Results on minimum direct gaps for crystals that contain oxygen

So far, 9 crystals that contain oxygen have been calculated with PBE+D3 in CP2K, and their minimum direct gaps are listed in the table. As input, the calculations used structures previously relaxed with PBE. The column of mean atomic masses follows from each formula and needs no calculation.

| crystal | mean atomic mass (u) | minimum direct gap (eV) |
|---|---|---|
| Si3SnO8 (C2) | 27.58 | 3.5 |
| Zn4SiGeO8 (I-4) | 35.02 | 2.3 |
| SiO2 (P3_221) | 20.03 | 5.8 |
| LaLuO3 (Pnma) | 72.38 | 4.7 |
| KAuO2 (Cmcm) | 67.02 | 1.8 |
| Na2SeO (P31m) | 35.24 | 1.2 |
| SrSnO3 (I4/mcm) | 50.87 | 1.5 |
| LaLuO3 (P3m1) | 72.38 | 4.4 |
| RbLaO2 (R-3m) | 64.09 | 3.4 |

As far as this table goes, knowing the minimum direct gap says little about the mean atomic mass. Of the crystals listed, 3 contain lanthanum. Their mean minimum direct gap is 4.2 eV, while the remaining ones average 2.7 eV. The largest minimum direct gap in the table belongs to SiO2, at 5.8 eV, and the smallest to Na2SeO, at 1.2 eV.